The formation energy and mean nearest-neighbour distance tabulated here were calculated for 8 crystals of four elements. The calculations used PBEsol and were run in VASP 6.6.1.

| crystal | structure | formation energy (eV/atom) | mean nearest-neighbour distance (Å) |
|---|---|---|---|
| BaAg2GeSe4 | I-42m | -0.69 | 2.5615 |
| In2NiPdSn4 | P-3m1 | -0.23 | 2.6883 |
| Ba3SrLi4P4 | C2/m | -0.96 | 2.7901 |
| CaCr4CoO8 | F-43m | -1.95 | 1.9832 |
| Zr2HfSiS8 | Pmm2 | -0.97 | 2.5297 |
| Pb2BiAsO6 | P4/mmm | -1.02 | 2.1687 |
| Na3Zr3In2C2 | P-4m2 | 0.12 | 2.4563 |
| Hf3Ti3Cr2N8 | Immm | -1.59 | 2.0851 |

At 0.12 eV/atom, the formation energy of Na3Zr3In2C2 exceeds that of every other entry, and at -1.95 eV/atom, the formation energy of CaCr4CoO8 is below all the rest. The formation energy and the mean nearest-neighbour distance broadly rise together: entries whose formation energy is higher mostly have a mean nearest-neighbour distance that is larger too. Na3Zr3In2C2 and Ba3SrLi4P4 illustrate an exception: the formation energy of Na3Zr3In2C2 (0.12 eV/atom) is higher than that of Ba3SrLi4P4 (-0.96 eV/atom), but the mean nearest-neighbour distance of Na3Zr3In2C2 (2.4563 Å) is smaller than that of Ba3SrLi4P4 (2.7901 Å).